**Calculated elastic constant C11, elastic constant C33 and Young's modulus of crystals that contain sulfur**

For 10 crystals that contain sulfur, the elastic constant C11, elastic constant C33 and Young's modulus were calculated with PET-OMat-S using UPET. The results are given below. Unlike the other columns, the mean atomic mass follows directly from the formula.

| crystal | structure | C11 (GPa) | C33 (GPa) | Young's modulus (GPa) | mean atomic mass (u) |
|---|---|---|---|---|---|
| Zn2CdSeS2 | I-4m2 | 99.18 | 81.5 | 67 | 64.38 |
| Zn2HgSeS2 | P3m1 | 91.74 | 108.5 | 64 | 79.07 |
| AlCd2AgS4 | I-42m | 72.21 | 69.6 | 49 | 60.99 |
| Cd5TeSe2S2 | I-4m2 | 71.92 | 55.9 | 42 | 91.17 |
| Mg6TeSeS4 | P3m1 | 71.81 | 80.9 | 45 | 40.05 |
| MgCd4Hg3Se4S4 | P3m1 | 69.25 | 80.3 | 43 | 94.99 |
| Cd2Hg6Se3S5 | P3m1 | 68.90 | 79.3 | 43 | 114.10 |
| GePbTeS | R3m | 66.90 | 31.5 | 41 | 109.87 |
| Hg5TeSe2S2 | I-4m2 | 66.58 | 50.4 | 38 | 135.26 |
| Na6InAuS4 | R-3 | 27.14 | 54.6 | 18 | 48.16 |

In most cases, a higher Young's modulus goes with a higher elastic constant C11. The tendency does not hold for MgCd4Hg3Se4S4 and Cd5TeSe2S2. The Young's modulus of MgCd4Hg3Se4S4 is higher, 43 GPa against 42 GPa, but its elastic constant C11, 69.25 GPa, is lower than that of Cd5TeSe2S2, 71.92 GPa. Zn2CdSeS2 shows the highest Young's modulus, 67 GPa, while Na6InAuS4 shows the lowest Young's modulus, 18 GPa.